The table lists the net spin moment per atom outside the frozen 4f shells and formation energy of 13 crystals of four elements, as calculated with PBE in VASP. Whether all of these crystals can be made is not shown by calculations of this kind, and some exist only on paper.

| crystal | net moment per atom, without frozen 4f (μB) | formation energy (eV/atom) |
|---|---|---|
| Sm4Cd3Co2P6 (Cmcm) | 0.00 | -0.74 |
| Dy3CrPt2Sb3 (I4_1md) | 0.38 | -0.72 |
| Tm2Fe3RuGe4 (P-4m2) | 0.00 | -0.47 |
| Sm2Fe2MoGe4 (P2_1/c) | 0.44 | -0.38 |
| PrNi6Si2Sn4 (P6/mmm) | 0.00 | -0.36 |
| Dy2Zn3Co3Ge3 (P-62m) | 0.03 | -0.36 |
| TbMn2Al8Cu2 (C2/m) | 0.00 | -0.32 |
| Er2Ga3Fe14C2 (C2/m) | 1.22 | -0.15 |
| NdTm2Co11C4 (P6/mmm) | 0.25 | -0.15 |
| Sm2Al2Fe9Co6 (R-3m) | 1.45 | -0.12 |
| Tb2Ga2Co15C3 (R-3m) | 0.69 | -0.09 |
| SmErTi2Fe22 (Cm) | 1.62 | -0.07 |
| LaHoMn2Co8 (Immm) | 1.48 | -0.04 |

In general, the formation energy is higher where the net spin moment per atom outside the frozen 4f shells is larger. An exception is seen for Dy3CrPt2Sb3 and TbMn2Al8Cu2: Dy3CrPt2Sb3 has the larger net spin moment per atom outside the frozen 4f shells of the two (0.38 μB against 0.00 μB), yet its formation energy is lower (-0.72 eV/atom against -0.32 eV/atom).

The mean formation energy is -0.13 eV/atom for the 3 crystals that contain carbon and -0.36 eV/atom for all others. At the top of the range in formation energy stands LaHoMn2Co8 with -0.04 eV/atom. At the bottom stands Sm4Cd3Co2P6 with -0.74 eV/atom.